Here we compare 7 films with (11-20) faces that contain oxygen. For each one the table gives the ionisation energy, band gap, electron affinity and surface energy. The values come from LDA calculations in CP2K 2026.2.

| crystal | crystal structure | film | ionisation energy (eV) | band gap (eV) | electron affinity (eV) | surface energy (J/m²) |
|---|---|---|---|---|---|---|
| MgZn2CdO4(11-20) | P3m1 | 8.2 Å | 6.09 | 1.272 | 4.82 | 1.156 |
| CdGeO3(11-20) | R-3c | 5.3 Å | 6.50 | 1.281 | 5.22 | 0.868 |
| Y2O3(11-20) | P-3m1 | 5.5 Å | 4.10 | 2.186 | 1.92 | 1.882 |
| LaCuO2(11-20) | R-3m | 3.9 Å | 4.50 | 2.457 | 2.04 | 0.825 |
| ScZnAlO4(11-20) | R3m | 6.5 Å | 5.61 | 2.661 | 2.95 | 0.585 |
| KScO2(11-20) | R-3m | 9.6 Å | 4.11 | 2.818 | 1.29 | 1.282 |
| LaYO3(11-20) | P3m1 | 7.6 Å | 4.42 | 2.887 | 1.53 | 1.358 |

The table shows a trend. The ionisation energy is usually lower in crystals whose surface energy is higher. An exception is MgZn2CdO4(11-20) against LaCuO2(11-20): MgZn2CdO4(11-20) has the higher surface energy of the two (1.156 J/m² against 0.825 J/m²), yet its ionisation energy of 6.09 eV is higher than that of LaCuO2(11-20) (4.50 eV).